We consider here 10 films that contain oxygen, whose electron affinity, band gap and ionisation energy were computed with BLYP in Quantum ESPRESSO 7.5 and are listed in the table that follows. Structural relaxation had been carried out in advance with PBE.

| crystal | crystal structure | film | electron affinity (eV) | band gap (eV) | ionisation energy (eV) |
|---|---|---|---|---|---|
| AlGaO3(0001) | – | 9 Å, Ga at the surface | 2.913 | 3.498 | 6.411 |
| Al2GaBiO6(0001) | – | 9 Å, Bi at the surface | 1.029 | 3.260 | 4.289 |
| ZrO2(100) | – | 9 Å, Zr at the surface | 2.060 | 2.889 | 4.949 |
| LuYO3(11-20) | P3m1 | 7.2 Å | 1.600 | 2.733 | 4.333 |
| BiVO4(110) | I4_1/amd | 10.5 Å | 4.973 | 2.535 | 7.508 |
| LaYO3(11-20) | P3m1 | 5.7 Å | 1.257 | 2.412 | 3.669 |
| Zr3Ti2O10(100) | – | 9 Å, Ti at the surface | 4.220 | 1.663 | 5.883 |
| YAl2GaO6(0001) | – | 9 Å, Y at the surface | 1.063 | 1.028 | 2.091 |
| Rb2O(11-20) | R-3m | 10.7 Å | 1.676 | 0.372 | 2.048 |
| Cu2GeO4(101) | I-42m | 4.1 Å | 6.643 | 0.210 | 6.853 |

There is a general tendency for the ionisation energy to be higher in those crystals whose electron affinity is larger. Compare Rb2O(11-20) with Al2GaBiO6(0001): the electron affinity is larger for Rb2O(11-20) (1.676 eV, against 1.029 eV), whereas the ionisation energy is lower (2.048 eV, against 4.289 eV).